The table lists the density of states near the Fermi level and mean nearest-neighbour distance of 14 films with (001) faces. We calculate all values with PBE in VASP.

| crystal | crystal structure | film | DOS within 0.2 eV of the Fermi level (states/eV per atom) | mean nearest-neighbour distance (Å) |
|---|---|---|---|---|
| Zr3Hf2Si10(001) | – | 9 Å, Hf at the surface | 0.377 | 2.540 |
| Ti2Sb(001) | I4/mmm | 7.4 Å | 1.121 | 2.773 |
| HfN(001) | rock salt | 18.2 Å | 0.304 | 2.233 |
| Pd(001) | fcc | 7.8 Å | 2.184 | 2.764 |
| CuS2(001) | Pa-3 | 11.6 Å | 0.481 | 2.166 |
| ZrC(001) | rock salt | 14.1 Å | 0.164 | 2.307 |
| Fe2CoRh(001) | Cmcm | 4.1 Å | 0.709 | 2.409 |
| Ta(001) | bcc | 6.6 Å | 1.265 | 2.793 |
| TaB(001) | rock salt | 11.5 Å | 0.236 | 2.261 |
| Mg3Ru2(001) | P4_132 | 5.2 Å | 0.566 | 2.622 |
| ZrN(001) | rock salt | 13.8 Å | 0.310 | 2.244 |
| ZrSi2(001) | – | 9 Å, Zr at the surface | 0.384 | 2.540 |
| TiNiSi(001) | Pnma | 10.5 Å | 0.833 | 2.398 |
| TaSi2(001) | Fddd | 13.0 Å | 0.615 | 2.569 |

The largest mean nearest-neighbour distance belongs to Ta(001) (2.793 Å) and the smallest mean nearest-neighbour distance to CuS2(001) (2.166 Å). A higher density of states near the Fermi level mostly goes with a larger mean nearest-neighbour distance in this set. Compared with ZrC(001), CuS2(001) has a higher density of states near the Fermi level (0.481 states/eV per atom against 0.164 states/eV per atom), yet a smaller mean nearest-neighbour distance (2.166 Å against 2.307 Å), contrary to the trend. Another exception involves Mg3Ru2(001) and TiNiSi(001). Here TiNiSi(001) shows the higher density of states near the Fermi level, 0.833 states/eV per atom against 0.566 states/eV per atom, and nevertheless a smaller mean nearest-neighbour distance, 2.398 Å against 2.622 Å for Mg3Ru2(001).